This table gives calculated values, not measured ones: the mean nearest-neighbour distance, maximum atomic spin moment and degree of spin polarisation near the Fermi level of 7 crystals of four elements, obtained with PBE in VASP.

| crystal | structure | mean nearest-neighbour distance (Å) | max. spin moment of an atom (μB) | degree of spin polarisation (%) |
|---|---|---|---|---|
| DyCo2GeSn | I4mm | 2.521 | 4.6 | 52.0 |
| MnFeNi3Pd3 | P4mm | 2.574 | 3.6 | 49.1 |
| FeNiAuPt | Pmmm | 2.671 | 3.2 | 68.3 |
| Zr2HfCrN4 | P4mm | 2.157 | 2.8 | 13.6 |
| CrFeBAs | Pmn2_1 | 2.119 | 1.2 | 28.5 |
| LiNi2AgO4 | P2/m | 2.010 | 1.2 | 23.2 |
| BaHfTi2O6 | P4/mmm | 2.088 | 0.1 | 3.9 |

The mean nearest-neighbour distance ranges from 2.010 Å for LiNi2AgO4 to 2.671 Å for FeNiAuPt. Crystals with a larger mean nearest-neighbour distance mostly have a larger maximum atomic spin moment as well. FeNiAuPt departs from this tendency: its mean nearest-neighbour distance is larger than that of DyCo2GeSn (2.671 Å against 2.521 Å), yet its maximum atomic spin moment is smaller (3.2 μB against 4.6 μB).